Data set on films that contain hafnium, with ionisation energy and minimum direct gap

Listed are 7 films that contain hafnium with their ionisation energy and minimum direct gap, as calculated in the unnamed plane-wave code with HSE06.

| crystal | crystal structure | film | ionisation energy (eV) | minimum direct gap (eV) |
|---|---|---|---|---|
| ScHfTaO6(100) | P4_2nm | 4.8 Å | 8.824 | 5.7 |
| HfGeO4(101) | I4_1/a | 4.4 Å | 8.114 | 5.3 |
| La2MgHfO6(11-20) | R-3 | 11.4 Å | 6.700 | 5.2 |
| Hf2CN4(10-11) | P-3m1 | 11.3 Å | 6.223 | 4.0 |
| HfO2(110) | P2_1/c | 10.8 Å | 6.817 | 5.3 |
| Ba2HfSe4(100) | I4/mmm | 5.1 Å | 5.232 | 2.5 |
| HfCu2Se3(110) | C2/m | 11.2 Å | 5.955 | 1.8 |

- Where the minimum direct gap was larger, the ionisation energy was mostly higher too.
- Ba2HfSe4(100) and HfCu2Se3(110) did not fit the tendency. Ba2HfSe4(100) had the larger minimum direct gap, 2.5 eV against 1.8 eV, and still the lower ionisation energy, 5.232 eV against 5.955 eV.
- At the top of the range in ionisation energy stood ScHfTaO6(100) with 8.824 eV, and at the bottom Ba2HfSe4(100) with 5.232 eV.
- The 4 crystals that contain oxygen had a mean ionisation energy of 7.614 eV, the others one of 5.803 eV.